# Computed mean nearest-neighbour distance and formation energy for crystals of three elements

For 13 crystals of three elements, we calculated mean nearest-neighbour distance and formation energy with LDA in VASP. The results are in the table. The mean atomic mass is not a calculated result. It follows from the formula.

```
crystal,mean nearest-neighbour distance (Å),formation energy (eV/atom),mean atomic mass (u)
Li2BiF5 (I4/m),1.9082,-2.8105,39.7
InAlN2 (R3m),1.9382,-0.8519,42.5
VWN (Cm),1.9898,-0.8420,82.9
ZrTi4N5 (I4/mmm),2.0676,-2.1356,35.3
Ga3AsP2 (I-4m2),2.3571,-0.3766,57.7
Co4Cu3Ag (P-6m2),2.4355,0.2678,66.8
TiMo2Si6 (C222),2.5019,-0.5972,45.4
TaNb3Co12 (R-3m),2.5136,-0.2939,72.9
TaSiP (P4/nmm),2.5265,-0.7156,80.0
HfWSi4 (F222),2.5288,-0.4556,79.1
LaGa3Au (I-4m2),2.6502,-0.6800,109.0
Hf3Ga3In2 (P-6m2),2.8386,-0.2509,121.8
Sn5SeS4 (I4/mmm),2.8386,-0.4989,80.1
```

A larger mean nearest-neighbour distance tends to go with a higher mean atomic mass. TiMo2Si6 and VWN break the trend. With 2.5019 Å, the mean nearest-neighbour distance of TiMo2Si6 is larger than the 1.9898 Å of VWN. The mean atomic mass of TiMo2Si6 is lower, though: 45.4 u against 82.9 u. ZrTi4N5 and InAlN2 break the trend too. The mean nearest-neighbour distance is 2.0676 Å for ZrTi4N5 and 1.9382 Å for InAlN2, so it is larger for ZrTi4N5. The mean atomic mass is 35.3 u for ZrTi4N5 and 42.5 u for InAlN2, so ZrTi4N5's mean atomic mass is lower.